I calculated change in volume per atom, substitution energy and distance to the site's neighbours for 6 niobium-doped crystals with optPBE-vdW, using VASP. The results are collected in the table below.

| crystal | crystal structure | defect | change in volume (%) | substitution energy (eV) | mean distance to neighbours (Å) |
|---|---|---|---|---|---|
| InGaZnO4 | R3m | Nb-doped, cell of 28 atoms | 0.763 | -0.99 | 2.096 |
| SiS2 | CdI2 type | Nb-doped, cell of 27 atoms | 2.421 | -0.48 | 2.475 |
| TaV2 | cubic Laves | Nb-doped, cell of 24 atoms | 0.099 | 0.18 | 3.000 |
| TiAl3 | Cu3Au type | Nb-doped, cell of 32 atoms | 0.194 | 0.45 | 2.837 |
| CaWO4 | I4_1/a | Nb-doped, cell of 24 atoms | -0.403 | 0.73 | 1.879 |
| ZnO | wurtzite | Nb-doped, cell of 36 atoms | 2.498 | 0.76 | 2.005 |

The largest change in volume per atom in the table belongs to Nb-doped ZnO (2.498 %), the smallest to Nb-doped CaWO4 (-0.403 %). Within this set, the distance to the site's neighbours does not follow the change in volume per atom in any recognizable manner.

All defects are taken as neutral. Their energies refer to atoms exchanged with the pure elements.